For 6 point defects in crystals that contain beryllium, the defect formation energy and maximum shift of a host atom were calculated with SevenNet-0 in SevenNet 0.13.0, and the results are collected in the table.

```
crystal	crystal structure	defect	defect formation energy (eV)	max. shift of a host atom (Å)
ScBe5	P6/mmm	N interstitial, cell of 37 atoms	-0.813	0.3
CsBe2BO3F2	R32	Cs interstitial, cell of 37 atoms	1.272	0.6
Be2SiSnN4	I-4	N vacancy, cell of 31 atoms	2.389	0.4
LaBeSbO	P4/nmm	Be-on-Sb antisite, cell of 32 atoms	2.817	0.2
MgZn2BeS4	R3m	Zn vacancy (site 1 of 2), cell of 31 atoms	3.432	0.1
KBe2BO3F2	R32	K vacancy, cell of 35 atoms	4.644	0.2
```

The defect formation energy and the maximum shift of a host atom broadly move in opposite directions: where the defect formation energy is higher, the maximum shift of a host atom is mostly smaller. The trend does not hold everywhere. Compared with the N interstitial in ScBe5, the Cs interstitial in CsBe2BO3F2 has a higher defect formation energy (1.272 eV against -0.813 eV), but its maximum shift of a host atom is larger (0.6 Å against 0.3 Å). Among these crystals, the defect formation energy is highest for the K vacancy in KBe2BO3F2 and lowest for the N interstitial in ScBe5, at 4.644 eV and -0.813 eV respectively. The energies assume neutral defects and take the pure elements as the source and sink of the exchanged atoms.